## Overview of band gap and mean nearest-neighbour distance in films that contain oxygen

This table collects 16 films that contain oxygen. Their band gap and mean nearest-neighbour distance were calculated with Quantum ESPRESSO 7.5 at the PBEsol level.

| crystal | crystal structure | film | band gap (eV) | mean nearest-neighbour distance (Å) |
|---|---|---|---|---|
| TiO(100) | C2/m | 12.3 Å | 0.00 | 2.021 |
| Ta3P3Se2O13(100) | – | 10 Å, Se at the surface | 0.80 | 1.700 |
| V2SO4(010) | – | 12 Å, S at the surface | 1.09 | 1.742 |
| LiGaPb2O6(10-10) | P-31m | 14.0 Å | 0.24 | 1.977 |
| Mg2CdO3(010) | Immm | 4.4 Å | 1.76 | 2.150 |
| La3YO6(010) | Cm | 3.9 Å | 2.86 | 2.216 |
| GaInO3(10-11) | R-3 | 8.6 Å | 1.26 | 1.922 |
| GaInCu2O4(10-10) | P-3m1 | 8.2 Å | 0.37 | 1.886 |
| Nb4SbO5(110) | – | 10 Å, Sb at the surface | 0.00 | 2.043 |
| ZnGaTlO4(11-20) | R3m | 5.1 Å | 0.69 | 1.944 |
| Bi2SeO2(101) | I4/mmm | 3.7 Å | 1.69 | 2.282 |
| CaMgO4(001) | P2_1/c | 5.2 Å | 3.15 | 1.722 |
| SnSO(001) | P2_13 | 5.7 Å | 0.53 | 2.166 |
| MoO2(001) | P4_2/mnm | 4.0 Å | 0.00 | 1.919 |
| LiNbO3(001) | C2/c | 14.7 Å | 2.76 | 1.887 |
| Zn3CdO4(010) | Cm | 5.0 Å | 1.32 | 1.927 |

At the upper end of the mean nearest-neighbour distance range is Bi2SeO2(101), with 2.282 Å. At the lower end is Ta3P3Se2O13(100), with 1.700 Å. In this table, mean nearest-neighbour distance and band gap do not appear to be related in any clear way. Although Ta3P3Se2O13(100) and CaMgO4(001) match closely in mean nearest-neighbour distance, at 1.700 Å and 1.722 Å, they differ clearly in band gap, at 0.80 eV and 3.15 eV.